So far, 9 point defects in crystals that contain oxygen have been calculated with N12 in VASP, and their change in volume per atom and maximum gap near the Fermi level are listed in the table.

| crystal | crystal structure | defect | change in volume (%) | max. gap near the Fermi level (eV) |
|---|---|---|---|---|
| BaSrCa2Sb2O | I4mm | As-doped, cell of 35 atoms | 3.9 | 0.30 |
| AlAgO2 | Pna2_1 | Ge-doped, cell of 32 atoms | 1.9 | 0.97 |
| InAgO2 | R-3m | Hg-doped, cell of 28 atoms | 1.5 | 0.43 |
| WO3 | P6/mmm | 11.1% Ti | 0.5 | 0.76 |
| BaNiO3 | P6_3mc | Cu-doped, cell of 30 atoms | 0.5 | 0.53 |
| LiNbO3 | R3c | 25% Ru | 0.3 | 1.51 |
| LaAlO3 | R-3c | Lu-doped, cell of 40 atoms | −0.8 | 3.84 |
| TaInO4 | P2/c | Zn-doped, cell of 24 atoms | −1.0 | 3.77 |
| ZrSiO4 | I4_1/amd | B-doped, cell of 48 atoms | −1.2 | 4.36 |

Where the change in volume per atom is larger, the maximum gap near the Fermi level is usually smaller. The trend does not hold for Ge-doped AlAgO2 and Cu-doped BaNiO3. Although Ge-doped AlAgO2 has the larger change in volume per atom (1.9 % against 0.5 %), its maximum gap near the Fermi level is larger: 0.97 eV against 0.53 eV.